### Crystals that contain thallium: elastic constant C44, transverse speed of sound and density

This table records the elastic constant C44, transverse speed of sound and density obtained for 17 crystals that contain thallium. All values were calculated with PET-OMat-S in UPET 0.3.1.

| crystal | structure | C44 (GPa) | transverse speed of sound (km/s) | density (g/cm³) |
|---|---|---|---|---|
| Sc3TlC | Pm-3m | 80 | 3.615 | 6.2 |
| Tl2MoO6 | P-31m | 50 | 2.549 | 8.4 |
| Ti3V3Tl2C2 | P-4m2 | 47 | 2.538 | 8.3 |
| VTlC2 | R3m | 41 | 2.360 | 7.8 |
| ScTlS2 | R-3m | 27 | 2.280 | 5.5 |
| LaTlO3 | cubic perovskite | 24 | 2.174 | 8.2 |
| ScTlTe2 | R-3m | 27 | 1.817 | 6.5 |
| ZnTlAsSe | R3m | 18 | 1.808 | 6.3 |
| MgHfTlAg | F-43m | 34 | 1.433 | 10.2 |
| ScTlAg2S4 | I-4 | 14 | 1.403 | 4.8 |
| TlGeI3 | cubic perovskite | 7 | 1.375 | 5.3 |
| TlSbTe2 | R-3m | 19 | 1.371 | 6.9 |
| TlBiTe2 | R-3m | 19 | 1.348 | 7.6 |
| GaTlBi2 | P3m1 | 11 | 1.320 | 7.5 |
| GaTlTe2 | I4/mcm | 10 | 1.271 | 6.8 |
| InTlTe2 | I4/mcm | 6 | 1.064 | 6.8 |
| TlSe | I4/mcm | 5 | 0.996 | 7.7 |

Crystals with a higher elastic constant C44 mostly had a higher transverse speed of sound as well. MgHfTlAg was an exception when compared with LaTlO3. Its elastic constant C44 was higher, 34 GPa against 24 GPa, and yet its transverse speed of sound was lower, 1.433 km/s against 2.174 km/s.